This table gives the density of states near the Fermi level and work function of 12 films that contain iridium. The figures were calculated, using PBE within CP2K. The crystal structures had been relaxed beforehand with a different method, PBEsol.

```json
[
  {"crystal": "NiIrRuSi6(100)", "crystal structure": "Imm2", "film": "7.8 Å", "DOS within 0.2 eV of the Fermi level (states/eV per atom)": 0.365, "work function (eV)": 4.9},
  {"crystal": "AlIr(110)", "crystal structure": "CsCl type", "film": "8.5 Å", "DOS within 0.2 eV of the Fermi level (states/eV per atom)": 0.402, "work function (eV)": 5.2},
  {"crystal": "IrWO4(100)", "crystal structure": "Cmmm", "film": "13.1 Å", "DOS within 0.2 eV of the Fermi level (states/eV per atom)": 0.478, "work function (eV)": 5.6},
  {"crystal": "LaIrP(110)", "crystal structure": "I4_1md", "film": "4.4 Å", "DOS within 0.2 eV of the Fermi level (states/eV per atom)": 0.548, "work function (eV)": 3.0},
  {"crystal": "Al5Ni2IrRu2(110)", "crystal structure": "P4mm", "film": "6.3 Å", "DOS within 0.2 eV of the Fermi level (states/eV per atom)": 0.604, "work function (eV)": 4.9},
  {"crystal": "RhIrO4(010)", "crystal structure": "Cmmm", "film": "12.7 Å", "DOS within 0.2 eV of the Fermi level (states/eV per atom)": 0.629, "work function (eV)": 6.2},
  {"crystal": "Al3CoPtIr(110)", "crystal structure": "P4mm", "film": "4.1 Å", "DOS within 0.2 eV of the Fermi level (states/eV per atom)": 1.050, "work function (eV)": 4.9},
  {"crystal": "Ir6Ru(100)", "crystal structure": "C2/m", "film": "12.7 Å", "DOS within 0.2 eV of the Fermi level (states/eV per atom)": 1.140, "work function (eV)": 5.1},
  {"crystal": "CuIr2(101)", "crystal structure": "I4/mcm", "film": "5.3 Å", "DOS within 0.2 eV of the Fermi level (states/eV per atom)": 1.201, "work function (eV)": 5.1},
  {"crystal": "PtIr3(010)", "crystal structure": "Pmmn", "film": "7.7 Å", "DOS within 0.2 eV of the Fermi level (states/eV per atom)": 1.348, "work function (eV)": 5.7},
  {"crystal": "IrRe3(100)", "crystal structure": "I4/mmm", "film": "3.9 Å", "DOS within 0.2 eV of the Fermi level (states/eV per atom)": 1.404, "work function (eV)": 4.8},
  {"crystal": "PdIr(11-20)", "crystal structure": "R-3m", "film": "9.5 Å", "DOS within 0.2 eV of the Fermi level (states/eV per atom)": 1.601, "work function (eV)": 4.8}
]
```

The work function and the density of states near the Fermi level show no obvious connection across these crystals. The work function hardly separates IrWO4(100) (5.6 eV) from PtIr3(010) (5.7 eV). The density of states near the Fermi level, by contrast, does: 0.478 states/eV per atom against 1.348 states/eV per atom. For the density of states near the Fermi level, the extremes are PdIr(11-20) (1.601 states/eV per atom) and NiIrRuSi6(100) (0.365 states/eV per atom), the former being the highest and the latter the lowest.